# Crystals of two elements: mean nearest-neighbour distance and density

This table holds calculated mean nearest-neighbour distance and density for 18 crystals of two elements. The method was PBEsol, run in GPAW 26.7.0. Unlike the other values, the mean atomic mass is simply worked out from the formula.

```
crystal     structure  mean nearest-neighbour distance (Å)  mean atomic mass (u)  density (g/cm³)
RhTe2            Pa-3                                2.652                119.37            8.959
AgSn2        fluorite                                2.887                115.10            7.739
CsBr      zinc blende                                3.475                106.41            2.735
In2Se3           R-3c                                2.687                 93.31            6.101
YSe              Immm                                2.842                 83.94            6.071
Ag2S     antifluorite                                2.639                 82.60            7.275
Ag2S         P6_3/mmc                                2.696                 82.60            8.119
LaZn5          P6/mmm                                2.686                 77.63            7.429
Ti3Sb           Pm-3n                                2.650                 66.34            6.462
CoGe           P6/mmm                                2.400                 65.78            8.136
ScAs        rock salt                                2.706                 59.94            5.022
Fe13Co3        P4/mmm                                2.432                 56.42            8.443
Ti2Ga        P6_3/mmc                                2.623                 55.15            5.863
Ti5S8            C2/m                                2.397                 38.14            3.663
NbAl5          P6_322                                2.788                 37.97            3.927
ScN         rock salt                                2.232                 29.48            4.401
VB2          P6_3/mmc                                1.870                 24.19            4.882
SiC              Pmma                                1.831                 20.05            3.125
```

Compare the mean atomic mass with the mean nearest-neighbour distance. In most cases the crystal whose mean atomic mass is higher also has the larger mean nearest-neighbour distance. Ag2S (antifluorite) is an exception. Its mean atomic mass is higher than that of NbAl5 (82.60 u against 37.97 u). Yet its mean nearest-neighbour distance is smaller: 2.639 Å against 2.788 Å. The largest mean nearest-neighbour distance belongs to CsBr, with 3.475 Å. The smallest mean nearest-neighbour distance belongs to SiC, with 1.831 Å.